Calculated degree of spin polarisation near the Fermi level and net spin moment per atom for crystals that contain cobalt

This table covers 10 crystals that contain cobalt. It shows degree of spin polarisation near the Fermi level and net spin moment per atom. Each value is an LDA (VWN) result from FLEUR. The geometry was not relaxed here. That step used r2SCAN beforehand.

| crystal | structure | degree of spin polarisation (%) | net moment per atom (μB) |
|---|---|---|---|
| CoAu3Sn4 | P2/m | 3.2 | 0.02 |
| TiCo2Ge | Heusler | 13.6 | 0.40 |
| Co6NiRu | Pmm2 | 20.1 | 1.20 |
| MnCoPt6 | P4/mmm | 29.8 | 0.89 |
| Co6NiRh | Pmm2 | 42.4 | 1.35 |
| MnCoPd6 | P4/mmm | 46.9 | 0.93 |
| Co3Au3Sn2 | R-3m | 58.7 | 0.44 |
| Co6NiPt | Pmm2 | 62.9 | 1.34 |
| Co6NiPd | Pmm2 | 68.8 | 1.35 |
| MnCo2Ge | Heusler | 86.9 | 1.25 |

Compare the two ends. MnCo2Ge shows the highest degree of spin polarisation near the Fermi level, 86.9 %. CoAu3Sn4 shows the lowest degree of spin polarisation near the Fermi level, 3.2 %. In most cases, the degree of spin polarisation near the Fermi level is higher when the net spin moment per atom is larger. This is a tendency, not a law. Not every crystal fits. Co6NiRu has a larger net spin moment per atom than Co3Au3Sn2 (1.20 μB against 0.44 μB), but a lower degree of spin polarisation near the Fermi level (20.1 % against 58.7 %).